### Calculated minimum optical phonon frequency, effective hole mass and electronic permittivity for a set of crystals that contain lithium

For 12 crystals that contain lithium, the minimum optical phonon frequency, effective hole mass and electronic permittivity given here were obtained from calculations with PBE, performed in VASP.

| crystal | min. optical phonon at Γ (cm⁻¹) | hole mass (mₑ) | electronic relative permittivity |
|---|---|---|---|
| Li4BrCl3 (R-3m) | 57.89 | 0.9 | 3.08 |
| KLi7O4 (P-43m) | −133.61 | 3.4 | 3.12 |
| Li2HCl (P4/mbm) | −236.74 | 0.7 | 3.27 |
| SrLi4S2Br2 (P4/mmm) | 33.25 | 1.0 | 3.44 |
| RbLi6BiO6 (R-3m) | 80.41 | 1.7 | 3.91 |
| LiAuCl2 (R-3m) | −90.88 | 1.0 | 4.59 |
| LiAl5S8 (F-43m) | 116.30 | 0.8 | 5.92 |
| LiNbO3 (R-3c) | −212.56 | 1.9 | 6.40 |
| Li4PH (I4_1/a) | 107.49 | 1.3 | 6.44 |
| Li4AsH (I4_1/a) | 83.70 | 1.0 | 7.22 |
| LiZnP (half-Heusler) | 223.20 | 0.2 | 9.99 |
| Li3Sb (Fm-3m) | 168.12 | 0.3 | 10.19 |

The values of the minimum optical phonon frequency span the interval between −236.74 cm⁻¹, found for Li2HCl, and 223.20 cm⁻¹, found for LiZnP. As a rule, though with some deviations, the crystals whose electronic permittivity is higher are also those whose minimum optical phonon frequency is higher. A counterexample is provided by LiNbO3 and Li4BrCl3. With an electronic permittivity of 6.40, LiNbO3 exceeds the 3.08 of Li4BrCl3 in this respect, yet its minimum optical phonon frequency is lower: −212.56 cm⁻¹, as opposed to 57.89 cm⁻¹ for Li4BrCl3. Among the crystals in the table, 3 contain chlorine. Their mean minimum optical phonon frequency is −89.91 cm⁻¹, compared with 51.81 cm⁻¹ for the remainder. With electronic permittivities of 6.40 and 6.44, LiNbO3 and Li4PH are nearly alike in this respect. Their minimum optical phonon frequencies, however, are −212.56 cm⁻¹ and 107.49 cm⁻¹ respectively. In the table of phonon frequencies, a negative value denotes an imaginary frequency, which indicates that the structure is not stable in this form.